## Calculated band gaps for a set of crystals of space group Pm that contain boron

For 13 crystals of space group Pm that contain boron, the band gaps given here were obtained from calculations with PBEsol, performed in GPAW 26.7.0. Prior to these calculations, the structures were relaxed with PBE. The column for mean atomic mass is derived from the composition of each crystal rather than from the calculations.

| crystal | band gap (eV) | mean atomic mass (u) |
|---|---|---|
| Al3BN4 | 4.1 | 18 |
| ScAl2BN4 | 2.1 | 21 |
| Al3BP2N2 | 0.6 | 23 |
| Al2GaBN4 | 2.7 | 24 |
| B3As3N8 | 0.9 | 26 |
| Al2GaBP4 | 0.8 | 32 |
| Fe3CoB4 | 0.0 | 34 |
| Fe2CoNiB4 | 0.0 | 34 |
| Al4GaInB2P8 | 0.6 | 35 |
| Al2InBP4 | 0.5 | 38 |
| ScIn2BN4 | 0.8 | 43 |
| ScGa2BAs4 | 0.2 | 62 |
| InB3Sb4 | 0.0 | 79 |

In general, the band gap tends to be smaller where the mean atomic mass is higher. ScIn2BN4 and Fe3CoB4 do not follow the tendency. The mean atomic mass is 43 u for ScIn2BN4 and 34 u for Fe3CoB4, so higher for ScIn2BN4, while the band gap of ScIn2BN4 (0.8 eV) is larger than that of Fe3CoB4 (0.0 eV). A further exception is found for Al2InBP4 and Fe2CoNiB4: Al2InBP4 has the higher mean atomic mass of the two (38 u against 34 u), yet its band gap of 0.5 eV is larger than that of Fe2CoNiB4 (0.0 eV).